## Band gaps for a set of crystals of space group Cm

The band gaps of 9 crystals of space group Cm were computed with VASP 6.6.1, using r2SCAN, and are shown in the following table. Before these calculations, all structures were relaxed with rev-vdW-DF2. The mean atomic mass is given by the formula of each crystal and was not computed.

| crystal | band gap (eV) | mean atomic mass (u) |
|---|---|---|
| CuGeSn2O4 | 0.0 | 54.70 |
| Cu7GeO8 | 0.0 | 40.34 |
| Sn2BiSb3Te8 | 0.3 | 130.89 |
| GeBiSbS4 | 0.3 | 75.94 |
| Mg2CdGeO4 | 0.5 | 37.21 |
| Mo2Te3S | 0.7 | 101.13 |
| Ge3Pb5O8 | 0.8 | 86.37 |
| MgSnO2 | 1.7 | 43.75 |
| AlGaBN3 | 2.7 | 24.92 |

If we separate the 5 crystals that contain germanium from the rest, their mean band gap is 0.3 eV, against 1.4 eV for the rest. The band gap does not follow the mean atomic mass in any clear way here.